## Table of maximum zone-centre phonon frequency without LO shift, minimum direct gap, density and volume per atom for crystals of two elements

For 15 crystals of two elements, maximum zone-centre phonon frequency without LO shift, minimum direct gap, density and volume per atom were calculated with LDA using CP2K 2026.2. The results are listed below.

| crystal | max. phonon at Γ, no LO shift (cm⁻¹) | minimum direct gap (eV) | density (g/cm³) | volume per atom (Å³) |
|---|---|---|---|---|
| BN (P-6m2) | 1397.08 | 4.3 | 2.36 | 8.716 |
| Si3N4 (I-43d) | 933.15 | 4.2 | 3.54 | 9.411 |
| Si5Sn (Cmc2_1) | 511.88 | 0.3 | 3.13 | 22.920 |
| Si3Ge (P2/m) | 505.92 | 0.6 | 3.25 | 20.065 |
| Si2Ge (Imm2) | 489.46 | 1.0 | 3.52 | 20.236 |
| SiGe (Ama2) | 481.53 | 0.5 | 4.06 | 20.611 |
| SiGe2 (P3m1) | 409.39 | 0.9 | 4.57 | 20.982 |
| SiGe5 (Imm2) | 396.14 | 0.8 | 5.06 | 21.406 |
| SiSn (P3m1) | 358.75 | 0.5 | 4.74 | 25.736 |
| GaSe (P-6m2) | 313.36 | 0.7 | 5.21 | 23.689 |
| CdS (NiAs type) | 263.59 | 0.5 | 6.06 | 19.786 |
| InTe (P-6m2) | 209.25 | 0.2 | 5.88 | 34.255 |
| ZnTe (P6_422) | 207.34 | 0.6 | 6.49 | 24.689 |
| As2Te3 (C2/m) | 193.52 | 0.4 | 6.42 | 27.542 |
| ZnTe (zinc blende) | 191.33 | 1.4 | 5.86 | 27.340 |

The table shows a tendency for density to be lower where maximum zone-centre phonon frequency without LO shift is higher. Si3N4 and Si3Ge do not fit this pattern. Maximum zone-centre phonon frequency without LO shift is higher for Si3N4 (933.15 cm⁻¹ against 505.92 cm⁻¹), while its density is higher (3.54 g/cm³ against 3.25 g/cm³).